We calculated the effective hole mass and minimum direct gap of 10 crystals of space group Cm with GLLB-SC as implemented in GPAW 26.7.0, and the table that follows reports the values obtained. The geometries entering the calculations had been obtained earlier by relaxation with PBE.

```
crystal,hole mass (mₑ),minimum direct gap (eV)
AlGaO3,5.12,5.63
MgZnO2,1.10,4.15
AlGa7N8,0.50,3.29
Si4GeC5,0.58,3.12
HfSi4C5,0.96,2.57
Li2CuTeS3I,0.68,2.26
MgCd2HgTe4,0.22,1.30
Si13Ge3,0.21,1.29
Si3Ge2,0.17,1.23
GaInN2,0.25,1.05
```

A general tendency emerges from the data, in that a larger effective hole mass is usually found in crystals with a larger minimum direct gap. An exception to the trend appears when AlGa7N8 is compared with HfSi4C5. The minimum direct gap of AlGa7N8, 3.29 eV, is larger than that of HfSi4C5, 2.57 eV, and still its effective hole mass is smaller, 0.50 mₑ against 0.96 mₑ. Of all the crystals listed, AlGaO3 shows the largest effective hole mass (5.12 mₑ) and Si3Ge2 the smallest (0.17 mₑ). For the 3 crystals that contain gallium, the mean effective hole mass is 1.96 mₑ, and for all other crystals in the table it is 0.56 mₑ.